We calculated the net spin moment per atom and volume per atom of 11 crystals of space group Pnma with PBE in the unnamed plane-wave code. The table collects the results.

```
crystal,net moment per atom (μB),volume per atom (Å³)
DyMnSi,2.324,17.70
MnCuAs,1.203,14.68
GdLuO3,1.400,14.07
NbCrP,0.470,13.63
CoAs,0.130,13.47
NaMnAsO4,0.714,13.20
SrRuO3,0.396,12.41
YVO3,0.400,11.33
LuCrO3,0.600,10.88
Co2Si,0.197,10.63
FeHO2,0.000,8.82
```

Of all entries, DyMnSi has the largest net spin moment per atom and FeHO2 the smallest net spin moment per atom, with 2.324 μB and 0.000 μB. Where the net spin moment per atom is larger, the volume per atom is mostly larger as well. Compared with CoAs, LuCrO3 has the larger net spin moment per atom (0.600 μB against 0.130 μB), yet its volume per atom is smaller, at 10.88 Å³ against 13.47 Å³.